Calculated values of the layer spacing and band gap follow for 8 sheets that contain tellurium. The method is r2SCAN+rVV10, and the program is VASP 6.6.1.

\begin{tabular}{lrrr}
\hline
crystal & form & layer spacing (Å) & band gap (eV) \\
\hline
Ti2Te2C & 2 layers & 6.6158 & 0.0 \\
MoTe2 & parallel, Te over Te & 7.8635 & 1.2 \\
MoTeS & 2 layers & 6.7338 & 0.0 \\
Mo2Te3S & 2 layers & 7.0787 & 0.7 \\
SnTeS & turned 180°, Te over S & 7.1277 & 0.0 \\
ZrHfTe2S2 & 3 layers & 6.5230 & 0.0 \\
BiTeI & 3 layers & 7.0586 & 1.0 \\
Bi2Te3 & parallel, Te over Te & 11.5711 & 1.1 \\
\hline
\end{tabular}

In most cases, a crystal whose band gap is larger also has a larger layer spacing. Compare BiTeI with SnTeS: the band gap is 1.0 eV and 0.0 eV, so BiTeI has the larger band gap. The layer spacing of BiTeI (7.0586 Å) is nevertheless smaller than that of SnTeS (7.1277 Å). For the 4 crystals that contain sulfur, the band gap averages 0.2 eV, compared with 0.8 eV for all others.